Listed here are 7 films with (11-20) faces with their work function and maximum atomic spin moment, as calculated with PBEsol in VASP.

```
crystal         crystal structure   film  work function (eV)  max. spin moment of an atom (μB)
CoCu2Ag(11-20)              P-6m2  6.5 Å                4.47                             1.757
NiPd(11-20)               WC type  9.3 Å                4.75                             0.875
CoRu(11-20)                  R-3m  6.4 Å                4.62                             1.511
FeNi(11-20)                  R-3m  6.2 Å                4.36                             2.943
CoNiPd(11-20)                P3m1  3.9 Å                4.69                             2.015
FeCo2(11-20)                P-6m2  7.3 Å                4.30                             2.921
NaCrS2(11-20)               P-3m1  3.5 Å                4.66                             2.798
```

On the whole, the maximum atomic spin moment is smaller where the work function is larger. CoNiPd(11-20) has a larger work function than CoRu(11-20) (4.69 eV against 4.62 eV), yet its maximum atomic spin moment is larger: 2.015 μB against 1.511 μB. The work function ranges from 4.30 eV for FeCo2(11-20) to 4.75 eV for NiPd(11-20).